The table below collects the minimum direct gap, electron affinity and ionisation energy of 14 films that contain phosphorus, all of which were calculated with HSE06@PBE in GPAW 26.7.0. The crystal structures used in these calculations had previously been relaxed with r2SCAN.

```
crystal           crystal structure   film  minimum direct gap (eV)  electron affinity (eV)  ionisation energy (eV)
Ga3As2P(010)                   Imm2  5.9 Å                    1.486                    4.59                     5.6
GaIn2P3(010)                   Imm2  6.1 Å                    1.628                    4.19                     5.4
In3AsP2(11-20)                 P3m1  8.4 Å                    1.701                    3.80                     5.5
AlInSbP(11-20)                 P3m1  6.4 Å                    1.734                    4.11                     5.5
Al6SbAs3P2(010)                  Cm  6.1 Å                    1.867                    4.15                     5.7
AlB3P2N2(010)                    Cm  6.1 Å                    2.056                    3.51                     5.3
Al2GaAs2P(11-20)               P3m1  7.9 Å                    2.158                    3.88                     5.8
GaIn3P4(010)                     Cm  8.1 Å                    2.248                    3.54                     5.8
Al2AsP(11-20)                   R3m  7.9 Å                    2.334                    3.95                     6.0
Li4PH(001)                   I4_1/a  9.0 Å                    2.367                    1.66                     3.8
Ga2InAs2P(100)                 Imm2  4.1 Å                    2.514                    3.33                     5.7
Mg2PCl(11-20)                 P-6m2  9.0 Å                    2.665                    2.88                     5.5
AlGa2InP4(010)                   Cm  3.9 Å                    2.881                    3.46                     6.2
LuPO4(110)                 I4_1/amd  4.8 Å                    6.103                    2.69                     8.8
```

On the whole, crystals with a larger minimum direct gap tend to have a smaller electron affinity, although the tendency is not without exceptions. Al2AsP(11-20) runs against this tendency: its minimum direct gap of 2.334 eV is larger than that of AlB3P2N2(010) (2.056 eV), yet its electron affinity, 3.95 eV, is larger than the 3.51 eV found for AlB3P2N2(010). Taken as a group, the 6 crystals that contain arsenic show a mean electron affinity of 3.95 eV, compared with 3.25 eV for the others.